The substitution energy, distance to the site's neighbours, change in volume per atom and density of states near the Fermi level of point defects in crystals that contain lead

The table below lists the calculated substitution energy, distance to the site's neighbours, change in volume per atom and density of states near the Fermi level of 10 point defects in crystals that contain lead. All values were obtained with r2SCAN in the unnamed code.

```
crystal,crystal structure,defect,substitution energy (eV),mean distance to neighbours (Å),change in volume (%),DOS within 0.4 eV of the Fermi level (states/eV per atom)
Ge7Pb,Pmm2,"N-doped, cell of 32 atoms",1.72,2.23,-2.95,0.1
SiSn2Pb,P2_1/m,"Ga-doped, cell of 32 atoms",-0.39,2.61,-2.07,0.2
Ac2ZnPb,Heusler,"La-doped, cell of 32 atoms",-0.12,3.46,-0.69,0.8
Li7Pb2,Cmmm,"Sb-doped, cell of 36 atoms",-1.18,3.10,-0.48,0.2
Zr2AlRh4Pb,R-3m,"Ta-doped, cell of 32 atoms",1.02,2.64,-0.40,0.5
Si11Pb,P3m1,"As-doped, cell of 48 atoms",0.46,2.46,0.17,0.1
La5Pb3,P6_3/mcm,"K-doped, cell of 32 atoms",1.15,3.56,0.61,0.8
Si5Pb3,Pmm2,"P-doped, cell of 32 atoms",-0.23,2.50,0.78,0.3
Zr5CuPb3,P6_3/mcm,"Au-doped, cell of 36 atoms",-0.57,2.83,0.83,0.7
NbPbS2,P6_3/mmc,"I-doped, cell of 32 atoms",1.50,2.79,2.27,0.3
```

In this table, the distance to the site's neighbours and the substitution energy show no clear relation to each other. A close match in distance to the site's neighbours does not guarantee a close match in substitution energy. Au-doped Zr5CuPb3 and I-doped NbPbS2 lie at 2.83 Å and 2.79 Å in the one, yet at −0.57 eV and 1.50 eV in the other.